# Net spin moments per atom computed for crystals that contain hafnium

Calculations with r2SCAN+rVV10 in VASP 6.6.1 were carried out for 10 crystals that contain hafnium, and the resulting net spin moments per atom are tabulated below. All structures had been relaxed with PBEsol before the values were calculated. Values of the mean atomic mass derive from the formula rather than from the calculations.

```
crystal             net moment per atom (μB)  mean atomic mass (u)
HfTiN2 (P-6m2)                         0.173                  63.6
HfCoWSi2 (I-4m2)                       0.392                  95.5
Zr2HfVO8 (Amm2)                        0.083                  45.0
Hf2CdCuO6 (R3)                         0.100                  62.9
HfNb2MnP2 (Pmn2_1)                     0.421                  80.2
Hf2TiNbO8 (P-42m)                      0.083                  52.1
HfTi2VSe8 (P2/m)                       0.091                  79.7
Hf2TiNbO8 (Cm)                         0.053                  52.1
KHf2FeO6 (Amm2)                        0.500                  54.8
Hf2TiVO8 (Cm)                          0.083                  48.6
```

Among the crystals listed, the net spin moment per atom is largest for KHf2FeO6 at 0.500 μB and smallest for Hf2TiNbO8 (Cm) at 0.053 μB. The net spin moment per atom mostly increases along with the mean atomic mass. This does not hold for HfTi2VSe8 and KHf2FeO6. The mean atomic mass of HfTi2VSe8 is higher, 79.7 u against 54.8 u, while its net spin moment per atom is smaller, 0.091 μB against 0.500 μB. A mean net spin moment per atom of 0.097 μB is found for the 5 crystals that contain titanium, compared with 0.299 μB for the rest. For HfNb2MnP2 and HfTi2VSe8, the mean atomic mass is almost the same (80.2 u, 79.7 u), whereas the net spin moment per atom is clearly different (0.421 μB, 0.091 μB).